Here are the calculated density and density of states near the Fermi level for 9 crystals of space group Cmmm, obtained with rev-vdW-DF2 in VASP.

```
crystal     density (g/cm³)  DOS within 0.2 eV of the Fermi level (states/eV per atom)
CdCuH2F2                5.4                                                       0.25
CdHgH2F2                6.9                                                       0.16
ZrTaCo4Si4              7.9                                                       0.48
W2O5                    8.1                                                       0.27
AuBiH4                  8.8                                                       0.25
Nb3Pd                   9.3                                                       0.85
Ta5V                   15.3                                                       1.47
Ta5Mo                  15.8                                                       1.15
Ta5W                   17.2                                                       1.14
```

There is a tendency for the density of states near the Fermi level to be higher in crystals whose density is higher. An exception is AuBiH4: its density is higher than that of ZrTaCo4Si4 (8.8 g/cm³ against 7.9 g/cm³), yet its density of states near the Fermi level is lower (0.25 states/eV per atom against 0.48 states/eV per atom). Averaged over the 4 crystals that contain tantalum, the density is 14.1 g/cm³, against 7.7 g/cm³ for the rest.